Results for crystals of space group C222_1 that contain phosphorus: formation energy, lattice parameter a and band gap

For 6 crystals of space group C222_1 that contain phosphorus, the table gives the formation energy, lattice parameter a and band gap as we calculate them with r2SCAN, using VASP 6.6.1.

| crystal | formation energy (eV/atom) | a (Å) | band gap (eV) |
|---|---|---|---|
| AlGaInSb2P | -0.30 | 6.068 | 0.54 |
| In3As2P | -0.38 | 6.042 | 0.39 |
| AlGaIn3P5 | -0.45 | 5.713 | 1.62 |
| Al3SbAsP | -0.50 | 5.775 | 1.37 |
| K4ZnP2 | -0.51 | 5.701 | 1.59 |
| AlPO4 | -2.92 | 7.102 | 6.32 |

We see band gap and formation energy move in opposite directions in most rows: a crystal with a larger band gap usually has a lower formation energy. AlGaInSb2P and In3As2P go against this tendency. The band gap of AlGaInSb2P is larger (0.54 eV against 0.39 eV), yet its formation energy is higher (-0.30 eV/atom against -0.38 eV/atom). The band gap is largest for AlPO4, at 6.32 eV, and smallest for In3As2P, at 0.39 eV.